Computed change in volume per atom, distance to the site's neighbours and maximum gap near the Fermi level for gallium-doped crystals

The values below are calculated with r2SCAN in VASP and cover the change in volume per atom, distance to the site's neighbours and maximum gap near the Fermi level of 9 gallium-doped crystals.

```
crystal,crystal structure,defect,change in volume (%),mean distance to neighbours (Å),max. gap near the Fermi level (eV)
Mg6ZnO7,C2/m,"Ga-doped, cell of 42 atoms",1.600,2.13,3.8
AlBiO3,R3c,"Ga-doped, cell of 40 atoms",1.186,1.98,3.4
Mg2ZnO3,P-3m1,"Ga-doped, cell of 24 atoms",2.110,2.16,3.2
GeN2,Pa-3,"Ga-doped, cell of 24 atoms",0.920,2.05,2.7
GeO2,P4_2/mnm,"Ga-doped, cell of 24 atoms",1.326,1.95,2.6
Sc2AlInN4,I-4m2,"Ga-doped, cell of 32 atoms",-1.088,2.24,1.9
ZrC,P6_3mc,"Ga-doped, cell of 36 atoms",-1.143,2.13,0.9
Si3Ge,P-4m2,"Ga-doped, cell of 32 atoms",0.445,2.39,0.5
AlIn3Sb2P2,Cm,"Ga-doped, cell of 32 atoms",0.102,2.53,0.3
```

The change in volume per atom and the maximum gap near the Fermi level follow a common tendency, with a larger change in volume per atom generally going with a larger maximum gap near the Fermi level. The tendency does not hold for Ga-doped Si3Ge and Ga-doped Sc2AlInN4. With a change in volume per atom of 0.445 %, Ga-doped Si3Ge exceeds Ga-doped Sc2AlInN4 (-1.088 %) in this respect, but its maximum gap near the Fermi level of 0.5 eV is smaller than that of Ga-doped Sc2AlInN4, which is 1.9 eV. Another exception involves Ga-doped AlIn3Sb2P2 and Ga-doped ZrC. The change in volume per atom of Ga-doped AlIn3Sb2P2 is larger, at 0.102 % compared with -1.143 %, but its maximum gap near the Fermi level of 0.3 eV is smaller than the 0.9 eV of Ga-doped ZrC. With 3.8 eV, Ga-doped Mg6ZnO7 tops the table in maximum gap near the Fermi level, and Ga-doped AlIn3Sb2P2 comes last with 0.3 eV. Averaged over the 4 crystals that contain oxygen, the maximum gap near the Fermi level is 3.2 eV, compared with 1.3 eV for the rest.